Values of density of states near the Fermi level, outward shift of the neighbours and maximum shift of a host atom for a set of platinum vacancies

Below are the density of states near the Fermi level, outward shift of the neighbours and maximum shift of a host atom of 15 platinum vacancies. None of these numbers comes from experiment. They were all calculated in the unnamed plane-wave code at the r2SCAN level.

| crystal | crystal structure | defect | DOS within 0.4 eV of the Fermi level (states/eV per atom) | mean outward shift of neighbours (Å) | max. shift of a host atom (Å) |
|---|---|---|---|---|---|
| FeNi6Pt | Fm-3m | Pt vacancy, cell of 31 atoms | 0.85 | 0.0 | 0.04 |
| Pt4Os | R-3m | Pt vacancy (next to 12 Pt), cell of 34 atoms | 1.08 | 0.0 | 0.06 |
| MnPt7 | Fm-3m | Pt vacancy (site 1 of 3), cell of 31 atoms | 0.98 | -0.1 | 0.07 |
| MnPt8 | I4/mmm | Pt vacancy (next to 1 Mn and 11 Pt), cell of 26 atoms | 1.08 | -0.1 | 0.07 |
| Pt5Rh3 | I4/mmm | Pt vacancy (next to 8 Pt and 4 Rh), cell of 31 atoms | 1.49 | -0.1 | 0.08 |
| PtRu3 | Imm2 | Pt vacancy, cell of 35 atoms | 1.04 | -0.1 | 0.10 |
| Sc4GaPt3 | R-3m | Pt vacancy (8-fold site), cell of 31 atoms | 0.56 | 0.0 | 0.10 |
| ThPt2 | cubic Laves | Pt vacancy, cell of 23 atoms | 0.75 | -0.1 | 0.12 |
| PtSb2 | Pa-3 | Pt vacancy, cell of 23 atoms | 0.34 | -0.1 | 0.12 |
| Pt3Sn4 | R-3m | Pt vacancy (next to 1 Pt and 7 Sn), cell of 27 atoms | 0.35 | -0.1 | 0.16 |
| Ni5Pt2IrSi8 | Pm | Pt vacancy (next to 1 Ir, 2 Ni, 1 Pt and 6 Si), cell of 31 atoms | 0.26 | -0.1 | 0.18 |
| Zn3Al2Pt3 | Pm | Pt vacancy (site 2 of 3), cell of 31 atoms | 0.27 | 0.0 | 0.19 |
| PdPt5Si5Ge | P4mm | Pt vacancy (site 5 of 5), cell of 47 atoms | 0.20 | 0.0 | 0.20 |
| PtSi | Pnma | Pt vacancy, −2% biaxial strain in the (001) plane, cell of 31 atoms | 0.23 | -0.1 | 0.23 |
| Al7AgPt5Ru2 | R3m | Pt vacancy (site 5 of 5), cell of 44 atoms | 0.45 | 0.0 | 1.71 |

In this set, the Pt vacancy in Pt5Rh3 has the highest density of states near the Fermi level: 1.49 states/eV per atom. The Pt vacancy in PdPt5Si5Ge lies at the other end, with 0.20 states/eV per atom. A rough rule holds in this set. A larger maximum shift of a host atom tends to come with a lower density of states near the Fermi level. Treat it as a tendency only. The trend does not hold for every pair. Compare the Pt vacancy in Pt5Rh3 with the Pt vacancy in FeNi6Pt. The maximum shift of a host atom of the Pt vacancy in Pt5Rh3 is 0.08 Å, that of the Pt vacancy in FeNi6Pt is 0.04 Å. But the density of states near the Fermi level of the Pt vacancy in Pt5Rh3 is higher, at 1.49 states/eV per atom against 0.85 states/eV per atom. Compare two groups. Group one: the 3 crystals that contain silicon, with a mean density of states near the Fermi level of 0.23 states/eV per atom. Group two: the rest, with 0.77 states/eV per atom.